## A comparison of band gap, electron affinity, surface energy and ionisation energy across films with (10-10) faces

Here we consider 11 films with (10-10) faces and report their band gap, electron affinity, surface energy and ionisation energy, which were calculated at the PBEsol level with GPAW.

```
crystal	crystal structure	film	band gap (eV)	electron affinity (eV)	surface energy (J/m²)	ionisation energy (eV)
CdSe(10-10)	wurtzite	18.7 Å	0.916	4.76	0.31	5.673
Sr2MgH6(10-10)	P-3m1	18.7 Å	1.656	1.16	0.74	2.814
AlAs(10-10)	wurtzite	10.4 Å	1.484	3.90	0.71	5.380
NaS(10-10)	P-62m	17.5 Å	0.203	3.47	0.48	3.671
CdHgS2(10-10)	P6_3mc	10.8 Å	0.666	5.02	0.45	5.681
Zn6As3BrCl2(10-10)	P31m	12.3 Å	0.620	4.26	0.21	4.875
CdS(10-10)	wurtzite	7.2 Å	1.572	4.35	0.38	5.921
CdTe(10-10)	wurtzite	4.0 Å	1.778	3.55	0.23	5.328
LiGaS2(10-10)	P-3m1	18.3 Å	1.320	4.98	0.53	6.305
NaSrAs(10-10)	P-62m	20.2 Å	0.509	2.29	0.73	2.795
CdPb2SeS2(10-10)	P-3m1	14.2 Å	0.750	4.09	0.44	4.837
```

Crystals with a larger electron affinity tend to have a higher ionisation energy as well. An example of an exception is provided by Zn6As3BrCl2(10-10) and AlAs(10-10). The electron affinity is larger for Zn6As3BrCl2(10-10) (4.26 eV) than for AlAs(10-10) (3.90 eV), but the ionisation energy is lower for Zn6As3BrCl2(10-10), at 4.875 eV against 5.380 eV. If we separate the 5 crystals that contain sulfur from the rest, their mean electron affinity is 4.38 eV, against 3.32 eV for the others. In terms of electron affinity, the table spans from Sr2MgH6(10-10), at 1.16 eV, up to CdHgS2(10-10), at 5.02 eV.